## Crystals of space group Pmn2_1 that contain oxygen: band gap, density and volume per atom

VASP 6.6.1 was used with PBEsol to calculate band gap, density and volume per atom. The calculations cover 12 crystals of space group Pmn2_1 that contain oxygen. The table below gives the results.

\begin{tabular}{lrrr}
\hline
crystal & band gap (eV) & density (g/cm³) & volume per atom (Å³) \\
\hline
LaYSc2O6 & 4.174 & 5.44 & 12.6 \\
Li3VO4 & 4.008 & 2.68 & 10.5 \\
KLaC2O6 & 3.853 & 3.65 & 13.6 \\
LaY2AlO6 & 3.660 & 5.34 & 13.7 \\
LaNbO4 & 2.822 & 5.36 & 15.3 \\
SnSiO4 & 1.978 & 5.86 & 10.0 \\
MgBi2O6 & 0.261 & 7.42 & 13.4 \\
MgHgO2 & 0.000 & 7.48 & 14.3 \\
NbWO4 & 0.000 & 8.33 & 11.3 \\
MnHO2 & 0.000 & 4.48 & 8.1 \\
TaTeO & 0.000 & 10.18 & 17.6 \\
TaSeO & 0.000 & 9.22 & 16.6 \\
\hline
\end{tabular}

In this table, a higher density tends to go with a smaller band gap. The tendency has exceptions. Compare SnSiO4 with MnHO2. The density is 5.86 g/cm³ for SnSiO4 and 4.48 g/cm³ for MnHO2, so it is higher for SnSiO4. The band gap is 1.978 eV for SnSiO4 and 0.000 eV for MnHO2, which is larger for SnSiO4. Of the crystals in the table, 4 contain lanthanum. Their mean band gap is 3.627 eV. For the rest the mean is 0.781 eV.